# Table of calculated effective electron mass, minimum direct gap and effective hole mass: crystals that contain antimony

We calculate the effective electron mass, minimum direct gap and effective hole mass of 11 crystals that contain antimony with WC, using FLEUR, and collect the values in the table below. All calculations use structures relaxed beforehand with PBE.

```
crystal       structure  electron mass (mₑ)  minimum direct gap (eV)  hole mass (mₑ)
ZrCoSb     half-Heusler                1.74                     1.73            1.26
Li2TaSbO6           R-3                0.64                     3.26            2.22
K2CuSb             Cmcm                0.42                     1.25            1.30
K2AgSb             Cmcm                0.42                     1.34            1.30
Pb2SbBr            P3m1                0.37                     0.68            0.88
Pb2SbCl            P3m1                0.34                     0.71            1.09
ScSbO4             Cmmm                0.33                     1.38            1.62
Sr4Sb2O          I4/mmm                0.22                     1.09            0.26
Al4Sb3As          P-43m                0.17                     0.78            0.16
K2LiSb             Cmcm                0.15                     0.92            1.51
Al2SbP              R3m                0.14                     0.31            0.21
```

- Of all entries, Li2TaSbO6 reaches the largest minimum direct gap (3.26 eV), while Al2SbP shows the smallest (0.31 eV).
- Crystals with a larger minimum direct gap mostly have a larger effective hole mass as well.
- ZrCoSb departs from this tendency: its minimum direct gap is larger than that of K2LiSb (1.73 eV against 0.92 eV), yet its effective hole mass is smaller (1.26 mₑ against 1.51 mₑ).
- The 3 crystals that contain oxygen have a mean minimum direct gap of 1.91 eV, the others a mean of 0.96 eV.